# Exercise: distance to the site's neighbours and substitution energy of bismuth-doped crystals

This exercise uses calculated data for 10 bismuth-doped crystals. The table gives distance to the site's neighbours and substitution energy, obtained with MACE-MPA-0+D3(BJ) in MACE 0.3.16.

```
crystal   crystal structure                                                                defect  mean distance to neighbours (Å)  substitution energy (eV)
Ga4Te3Se              P-3m1                                            Bi-doped, cell of 48 atoms                             2.68                      1.05
WMo2S6                   Cm                                            Bi-doped, cell of 27 atoms                             2.66                      5.89
WMo3S8                 Pmm2                                            Bi-doped, cell of 24 atoms                             2.63                      6.22
TiO2                   Pbcn                                            Bi-doped, cell of 24 atoms                             2.21                      6.28
SrTiO3               P4/mmm  Bi-doped, −0.75% biaxial strain in the (001) plane, cell of 40 atoms                             2.06                      8.69
WMoSe4                P-6m2                                            Bi-doped, cell of 24 atoms                             2.82                      1.74
SiGeO4               C222_1                                            Bi-doped, cell of 24 atoms                             2.13                      3.29
SbSeI                  Pnma                                            Bi-doped, cell of 24 atoms                             3.02                      0.98
Al2AsP                  R3m                                            Bi-doped, cell of 52 atoms                             2.68                      1.78
Sb2Te2S                  P1                                            Bi-doped, cell of 30 atoms                             2.79                     -0.19
```

- The distance to the site's neighbours ranges from 2.06 Å for Bi-doped SrTiO3 to 3.02 Å for Bi-doped SbSeI. So Bi-doped SbSeI has the largest value, and Bi-doped SrTiO3 has the smallest.
- The substitution energy and the distance to the site's neighbours are roughly opposed here. A higher substitution energy generally comes with a smaller distance to the site's neighbours.
- An example against the trend is Bi-doped WMo3S8 compared with Bi-doped SiGeO4. With 6.22 eV against 3.29 eV, Bi-doped WMo3S8 has the higher substitution energy. Its distance to the site's neighbours, however, is larger: 2.63 Å against 2.13 Å.
- Split the table into two groups. The 3 crystals that contain oxygen have a mean distance to the site's neighbours of 2.13 Å. The others have a mean of 2.75 Å.

The defects have no net charge. Atoms removed or added are exchanged with the pure elements.